The table gives calculated density of states near the Fermi level and density for 14 crystals that contain nitrogen. The calculations were done in CP2K at the PBE level. The mean atomic mass column is simply worked out from each formula.

```
crystal            DOS within 0.2 eV of the Fermi level (states/eV per atom)  density (g/cm³)  mean atomic mass (u)
HfTi2N3 (P-3m1)                                                          0.4              8.5                    53
TiWN2 (P-3m1)                                                            0.2             10.9                    65
Hf2Nb2MoN5 (I4mm)                                                        0.4             10.6                    71
HfTi3N4 (C2/m)                                                           0.4              7.7                    47
WMoN (I4_1md)                                                            0.6             13.4                    98
WMoN2 (P-6m2)                                                            0.6             12.5                    77
Zr2HfN3 (Immm)                                                           0.3              9.3                    67
ZrHf3CN3 (Pmm2)                                                          0.3             11.8                    85
GaSb3N4 (P-43m)                                                          0.5              5.8                    61
Hf4CN3 (Cmmm)                                                            0.3             13.5                    96
Ga2PN (R3m)                                                              0.1              4.7                    46
Al2Ga3Sb4N (Imm2)                                                        0.1              5.0                    76
MoN (zinc blende)                                                        1.1              7.2                    55
Zr4Al2CN (P-3m1)                                                         0.4              5.5                    56
```

In general, the density and the mean atomic mass go up together, although not in every case. One case that goes against this is HfTi2N3 compared with Al2Ga3Sb4N. With a density of 8.5 g/cm³ against 5.0 g/cm³, HfTi2N3 has the higher density, but its mean atomic mass of 53 u is lower than the 76 u of Al2Ga3Sb4N. Although Al2Ga3Sb4N has the heavier atoms, they are spread over more volume, 25.343 Å³ versus 10.298 Å³ for HfTi2N3. That is why Al2Ga3Sb4N is the less dense of the two. Looking at the density, the two ends are Hf4CN3 (13.5 g/cm³) and Ga2PN (4.7 g/cm³).

It is worth remembering that some of these crystals exist only on paper, and calculations of this kind do not show which ones can be made.